I calculated the bulk modulus and elastic constant C11 of 9 crystals of two elements with SevenNet-l3i5, using SevenNet 0.13.0, and collected the results in the table below.

<table>
<tr><th>crystal</th><th>bulk modulus (GPa)</th><th>C11 (GPa)</th></tr>
<tr><td>Ga4C (R-3m)</td><td>49.06</td><td>58.7</td></tr>
<tr><td>YIn (CsCl type)</td><td>57.50</td><td>59.2</td></tr>
<tr><td>YSb (rock salt)</td><td>61.03</td><td>144.7</td></tr>
<tr><td>TiZn3 (Cu3Au type)</td><td>100.73</td><td>132.3</td></tr>
<tr><td>NbZn2 (cubic Laves)</td><td>147.15</td><td>233.8</td></tr>
<tr><td>MnNi3 (Cu3Au type)</td><td>180.83</td><td>235.3</td></tr>
<tr><td>ZrO2 (fluorite)</td><td>232.01</td><td>459.4</td></tr>
<tr><td>ZrN (rock salt)</td><td>240.39</td><td>467.1</td></tr>
<tr><td>Ta2C (CdI2 type)</td><td>257.39</td><td>374.9</td></tr>
</table>

Of all the crystals here, Ta2C has the highest bulk modulus (257.39 GPa) and Ga4C the lowest bulk modulus (49.06 GPa). I see a tendency for crystals with a higher bulk modulus to have a higher elastic constant C11 too, with some exceptions. This does not hold for TiZn3 and YSb: TiZn3 has the higher bulk modulus of the two, 100.73 GPa against 61.03 GPa, and still the lower elastic constant C11, 132.3 GPa against 144.7 GPa.